Computed volume per atom and Debye temperature for crystals that contain sulfur

The table below lists the calculated volume per atom and Debye temperature of 7 crystals that contain sulfur. All values were obtained with PET-OMat-S+D3(BJ) in UPET.

```
crystal            volume per atom (Å³)  elastic Debye temperature (K)
Mg4Te3S (Cm)                     29.884                            198
Cd6Te2SeS3 (P31m)                28.765                            164
Cd2SeS (P-4m2)                   26.901                            192
BeCd5SeS5 (Cm)                   23.518                            230
ZnAgPS4 (I-4)                    21.459                            235
Ag2BiPS4 (C2/m)                  19.190                            236
FeSeS (P2/m)                     14.716                            566
```

Crystals with a larger volume per atom tend to have a lower Debye temperature. The trend does not hold for Mg4Te3S and Cd6Te2SeS3. Although the volume per atom of Mg4Te3S, 29.884 Å³, is larger than that of Cd6Te2SeS3, 28.765 Å³, its Debye temperature is higher, at 198 K against 164 K. Of all the entries, Mg4Te3S reaches the largest volume per atom, 29.884 Å³, whereas FeSeS shows the smallest, 14.716 Å³.